For 16 crystals of three elements, the table reports the volume per atom, minimum direct gap and maximum zone-centre phonon frequency without LO shift, computed at the PBE level in VASP 6.6.1. The mean atomic mass is determined by the formula and is therefore independent of the method used.

```json
[
  {"crystal": "SrPbF4", "structure": "R-3m", "volume per atom (Å³)": 17.38, "minimum direct gap (eV)": 5.0, "max. phonon at Γ, no LO shift (cm⁻¹)": 289.8, "mean atomic mass (u)": 62},
  {"crystal": "Al5BN6", "structure": "R3", "volume per atom (Å³)": 9.77, "minimum direct gap (eV)": 4.3, "max. phonon at Γ, no LO shift (cm⁻¹)": 785.8, "mean atomic mass (u)": 19},
  {"crystal": "BaLi2I4", "structure": "P-42m", "volume per atom (Å³)": 47.15, "minimum direct gap (eV)": 3.8, "max. phonon at Γ, no LO shift (cm⁻¹)": 277.5, "mean atomic mass (u)": 94},
  {"crystal": "SiGeO4", "structure": "I4_1md", "volume per atom (Å³)": 8.96, "minimum direct gap (eV)": 2.7, "max. phonon at Γ, no LO shift (cm⁻¹)": 852.2, "mean atomic mass (u)": 27},
  {"crystal": "NaAgCl2", "structure": "R-3m", "volume per atom (Å³)": 22.59, "minimum direct gap (eV)": 2.6, "max. phonon at Γ, no LO shift (cm⁻¹)": 175.2, "mean atomic mass (u)": 50},
  {"crystal": "La2TeS2", "structure": "P-3m1", "volume per atom (Å³)": 30.45, "minimum direct gap (eV)": 2.2, "max. phonon at Γ, no LO shift (cm⁻¹)": 241.5, "mean atomic mass (u)": 94},
  {"crystal": "NaAg3I4", "structure": "P-43m", "volume per atom (Å³)": 38.40, "minimum direct gap (eV)": 1.8, "max. phonon at Γ, no LO shift (cm⁻¹)": 144.3, "mean atomic mass (u)": 107},
  {"crystal": "Cs3NaH4", "structure": "Pmmm", "volume per atom (Å³)": 28.72, "minimum direct gap (eV)": 1.7, "max. phonon at Γ, no LO shift (cm⁻¹)": 765.1, "mean atomic mass (u)": 53},
  {"crystal": "Al2B3As5", "structure": "C2", "volume per atom (Å³)": 17.41, "minimum direct gap (eV)": 1.6, "max. phonon at Γ, no LO shift (cm⁻¹)": 604.7, "mean atomic mass (u)": 46},
  {"crystal": "NaBiO2", "structure": "R-3m", "volume per atom (Å³)": 15.59, "minimum direct gap (eV)": 1.6, "max. phonon at Γ, no LO shift (cm⁻¹)": 394.4, "mean atomic mass (u)": 66},
  {"crystal": "LiPO2", "structure": "R-3m", "volume per atom (Å³)": 9.88, "minimum direct gap (eV)": 1.5, "max. phonon at Γ, no LO shift (cm⁻¹)": 536.8, "mean atomic mass (u)": 17},
  {"crystal": "B3SbP2", "structure": "P3m1", "volume per atom (Å³)": 13.89, "minimum direct gap (eV)": 1.5, "max. phonon at Γ, no LO shift (cm⁻¹)": 781.5, "mean atomic mass (u)": 36},
  {"crystal": "NbAsO4", "structure": "Cmcm", "volume per atom (Å³)": 13.77, "minimum direct gap (eV)": 1.4, "max. phonon at Γ, no LO shift (cm⁻¹)": 797.8, "mean atomic mass (u)": 39},
  {"crystal": "RuAsP", "structure": "Pmn2_1", "volume per atom (Å³)": 15.91, "minimum direct gap (eV)": 0.9, "max. phonon at Γ, no LO shift (cm⁻¹)": 437.9, "mean atomic mass (u)": 69},
  {"crystal": "Sc5AlN6", "structure": "P31m", "volume per atom (Å³)": 13.03, "minimum direct gap (eV)": 0.8, "max. phonon at Γ, no LO shift (cm⁻¹)": 647.4, "mean atomic mass (u)": 28},
  {"crystal": "GaBAs2", "structure": "P-4m2", "volume per atom (Å³)": 18.48, "minimum direct gap (eV)": 0.6, "max. phonon at Γ, no LO shift (cm⁻¹)": 592.6, "mean atomic mass (u)": 58}
]
```

In this table, the minimum direct gap and the maximum zone-centre phonon frequency without LO shift show no clear relation. SrPbF4 shows the largest minimum direct gap in the set, 5.0 eV, while GaBAs2 shows the smallest, 0.6 eV. The mean minimum direct gap is 1.1 eV for the 4 crystals that contain arsenic and 2.5 eV for the rest of the table.